The following table holds calculated values of the Young's modulus, elastic constant C11 and elastic constant C12 for 7 crystals that contain phosphorus. The calculations were done with r2SCAN+D3(BJ)-ATM in the unnamed plane-wave code.

| crystal | Young's modulus (GPa) | C11 (GPa) | C12 (GPa) |
|---|---|---|---|
| Al2PN (R3m) | 171 | 218 | 69 |
| AlP (wurtzite) | 127 | 166 | 64 |
| Ga3Sb2P (I-4m2) | 100 | 125 | 22 |
| InP (zinc blende) | 89 | 100 | 56 |
| In2SbP (P-4m2) | 70 | 99 | 25 |
| In4SbP3 (P-43m) | 78 | 89 | 49 |
| KBa4P3O (I4/mcm) | 53 | 66 | 15 |

Where the elastic constant C11 is higher, the Young's modulus is mostly higher too. This does not hold for In2SbP and In4SbP3. The elastic constant C11 of In2SbP is higher (99 GPa against 89 GPa), but its Young's modulus is lower, at 70 GPa against 78 GPa.